For 11 crystals of space group P4/mmm we have calculated the longitudinal speed of sound and elastic constant C11 with PET-OMat-S, using UPET, and the results are collected in the following table.

| crystal | longitudinal speed of sound (km/s) | C11 (GPa) |
|---|---|---|
| ZrTiN2 | 8.308 | 426 |
| AlRh2Ir | 5.549 | 412 |
| MnAl | 7.139 | 299 |
| Fe5Ni4Pt | 4.898 | 277 |
| HgPd | 3.320 | 149 |
| CsSnBrCl2 | 3.025 | 47 |
| CeHfN2 | 5.637 | 299 |
| TiNbPb2O6 | 5.782 | 302 |
| Ag2PtIr | 3.767 | 274 |
| Ga2Co | 4.930 | 176 |
| RhW | 5.490 | 575 |

A higher elastic constant C11 mostly goes together with a higher longitudinal speed of sound in this table, although some crystals depart from this. RhW is an exception: its elastic constant C11 is higher than that of MnAl (575 GPa against 299 GPa), yet its longitudinal speed of sound is lower, 5.490 km/s against 7.139 km/s. The highest longitudinal speed of sound in the table belongs to ZrTiN2 (8.308 km/s), the lowest to CsSnBrCl2 (3.025 km/s).